# Crystals of space group P-31m that contain oxygen and their calculated band gaps

The band gaps of 6 crystals of space group P-31m that contain oxygen were calculated with WC, using Quantum ESPRESSO 7.5, and are collected in the table. Geometries were taken from a prior relaxation with PBEsol. Mean atomic masses were determined from the formulas and are not computed results.

```
crystal	band gap (eV)	mean atomic mass (u)
SrAs2O6	3.463	37
In2MoO6	2.007	47
NiP2O6	1.181	24
Tl2MoO6	1.004	67
NiAs2O6	0.938	34
NiSb2O6	0.595	44
```

No clear relation between mean atomic mass and band gap is apparent in this table. Averaged over the 3 crystals that contain nickel, the band gap is 0.905 eV. For the remaining crystals, the mean is 2.158 eV. Along NiP2O6 1.181 eV, NiAs2O6 0.938 eV, NiSb2O6 0.595 eV, where one element descends its group in the periodic table, every step lowers the band gap.

Calculated band gaps at the WC level are typically smaller than those measured.